Screening films that contain magnesium by density of states near the Fermi level and work function

This screening covered 10 films that contain magnesium. Their density of states near the Fermi level and work function were computed with PBE in GPAW 26.7.0 and are collected in the table.

```
crystal       crystal structure                     film  DOS within 0.2 eV of the Fermi level (states/eV per atom)  work function (eV)
MgCd3(111)                    –  10 Å, Cd at the surface                                                       0.45                3.93
LiMg2Ag(110)            Heusler                    9.4 Å                                                       0.44                3.87
Mg4CdPb(110)                  –  10 Å, Cd at the surface                                                       0.54                3.77
MgPb(11-20)                R-3m                    5.3 Å                                                       0.51                3.71
MgW(100)                      –  12 Å, Mg at the surface                                                       0.79                3.61
Li2Mg(100)                 Cmcm                    9.8 Å                                                       0.54                3.50
SrMg(110)             CsCl type                   14.8 Å                                                       0.97                2.81
Ca6MgAu(100)               C2/m                   17.7 Å                                                       1.01                2.73
BaSrMg2(010)                  –   8 Å, Ba at the surface                                                       0.98                2.69
CaMg(11-20)                R-3m                    7.4 Å                                                       1.09                2.66
```

At the two ends of the density of states near the Fermi level range stand CaMg(11-20), at the top with 1.09 states/eV per atom, and LiMg2Ag(110), at the bottom with 0.44 states/eV per atom. In this set, a higher density of states near the Fermi level generally comes with a smaller work function, although the relation is not strict. The trend has exceptions. MgCd3(111) has a higher density of states near the Fermi level than LiMg2Ag(110) (0.45 states/eV per atom against 0.44 states/eV per atom), yet its work function, 3.93 eV, is larger than that of LiMg2Ag(110), 3.87 eV.